Density, elastic constant C44 and band gap of crystals of four elements

The table lists the density, elastic constant C44 and band gap of 17 crystals of four elements, calculated with vdW-DF-C09 in SIESTA 5.4.2. Mean atomic masses are taken from the formulas, not from the calculations.

| crystal | structure | density (g/cm³) | mean atomic mass (u) | C44 (GPa) | band gap (eV) |
|---|---|---|---|---|---|
| In3AgSb2Te2 | P-4m2 | 5.697 | 118.9 | 22 | 0.0 |
| GaSbTe2Se | R3m | 6.336 | 105.1 | 2 | 0.0 |
| CsKCdSe2 | P-4m2 | 4.241 | 88.5 | 4 | 0.8 |
| Ga2InSbAs2 | P3m1 | 5.338 | 87.6 | 24 | 0.0 |
| NaSr2SiI | P4mm | 2.926 | 70.6 | 3 | 0.0 |
| InBSbP | R3m | 5.225 | 69.6 | 35 | 0.5 |
| Ba2LaSbO6 | R-3 | 6.491 | 63.1 | 22 | 3.5 |
| Ba2CaWO6 | I4/m | 6.718 | 59.5 | 29 | 2.8 |
| ScAlBi2O6 | R3 | 7.362 | 58.6 | 58 | 1.7 |
| HfCdMoO6 | P312 | 7.093 | 53.6 | 44 | 2.0 |
| Ba2CaMoO6 | I4/m | 5.764 | 50.7 | 6 | 2.1 |
| MnAlCoSi | F-43m | 6.334 | 42.2 | 135 | 0.0 |
| Li2ZnSnS4 | I-42m | 3.206 | 40.8 | 22 | 1.7 |
| ScAlIn2O6 | R3 | 5.744 | 39.8 | 72 | 2.5 |
| CdMoSiO6 | P312 | 5.491 | 36.9 | 47 | 1.7 |
| Li2VSbO6 | R-3 | 4.723 | 28.3 | 114 | 1.6 |
| Li2SbPO6 | R-3 | 4.811 | 26.3 | 137 | 2.0 |

The elastic constant C44 ranges from 2 GPa for GaSbTe2Se to 137 GPa for Li2SbPO6. Mean atomic mass and elastic constant C44 mostly change in opposite directions, with higher mean atomic masses going along with lower elastic constants C44.

Compare InBSbP and Ba2CaMoO6. With 69.6 u, the mean atomic mass of InBSbP is higher than the 50.7 u of Ba2CaMoO6, yet its elastic constant C44, 35 GPa, is higher than 6 GPa. A further case is In3AgSb2Te2 against NaSr2SiI. Although In3AgSb2Te2 has the higher mean atomic mass (118.9 u versus 70.6 u), its elastic constant C44 is higher, at 22 GPa compared with 3 GPa for NaSr2SiI.